Table of ionisation energy, electron affinity, surface energy and mean nearest-neighbour distance: films that contain aluminium

PBEsol calculations in VASP gave the ionisation energy, electron affinity, surface energy and mean nearest-neighbour distance listed here for 12 films that contain aluminium.

<table>
<tr><th>crystal</th><th>crystal structure</th><th>film</th><th>ionisation energy (eV)</th><th>electron affinity (eV)</th><th>surface energy (J/m²)</th><th>mean nearest-neighbour distance (Å)</th></tr>
<tr><td>AlInSbAs(11-20)</td><td>R3m</td><td>3.9 Å</td><td>4.93</td><td>3.99</td><td>0.36</td><td>2.5270</td></tr>
<tr><td>Al4GaSb2As3(11-20)</td><td>R3m</td><td>4.2 Å</td><td>5.37</td><td>3.82</td><td>0.54</td><td>2.4700</td></tr>
<tr><td>AlSb(10-10)</td><td>wurtzite</td><td>15.1 Å</td><td>4.84</td><td>3.92</td><td>0.55</td><td>2.6476</td></tr>
<tr><td>Al2SbAs(11-20)</td><td>R3m</td><td>4.2 Å</td><td>5.40</td><td>3.78</td><td>0.55</td><td>2.4654</td></tr>
<tr><td>AlGaInAs3(010)</td><td>Imm2</td><td>6.2 Å</td><td>5.01</td><td>4.85</td><td>0.71</td><td>2.4935</td></tr>
<tr><td>TaAlO4(100)</td><td>C2/m</td><td>5.8 Å</td><td>7.68</td><td>3.32</td><td>0.74</td><td>1.8408</td></tr>
<tr><td>SrAl2Si2(11-20)</td><td>P-3m1</td><td>10.4 Å</td><td>3.60</td><td>3.53</td><td>0.89</td><td>2.6078</td></tr>
<tr><td>Al6SbAs2P3(100)</td><td>C2</td><td>6.0 Å</td><td>5.22</td><td>5.20</td><td>0.90</td><td>2.3904</td></tr>
<tr><td>Al2BAs3(010)</td><td>Imm2</td><td>22.8 Å</td><td>4.63</td><td>4.12</td><td>1.03</td><td>2.2197</td></tr>
<tr><td>Al2Si2O7(001)</td><td>C2/c</td><td>8.8 Å</td><td>6.95</td><td>2.21</td><td>1.49</td><td>1.6425</td></tr>
<tr><td>VAlC2(10-10)</td><td>P6_3mc</td><td>8.6 Å</td><td>5.21</td><td>5.12</td><td>1.84</td><td>1.9335</td></tr>
<tr><td>AlN(11-20)</td><td>wurtzite</td><td>6.2 Å</td><td>5.91</td><td>3.10</td><td>2.41</td><td>1.8225</td></tr>
</table>

Where the mean nearest-neighbour distance is larger, the ionisation energy tends to be lower. Al4GaSb2As3(11-20) goes against this: its mean nearest-neighbour distance is larger than that of Al2BAs3(010) (2.4700 Å against 2.2197 Å), yet its ionisation energy is higher (5.37 eV against 4.63 eV). Al2SbAs(11-20) is another exception: its mean nearest-neighbour distance is larger than that of VAlC2(10-10) (2.4654 Å against 1.9335 Å), yet its ionisation energy of 5.40 eV is higher than the 5.21 eV of VAlC2(10-10). Of all entries, TaAlO4(100) has the highest ionisation energy, at 7.68 eV, while SrAl2Si2(11-20) has the lowest, at 3.60 eV.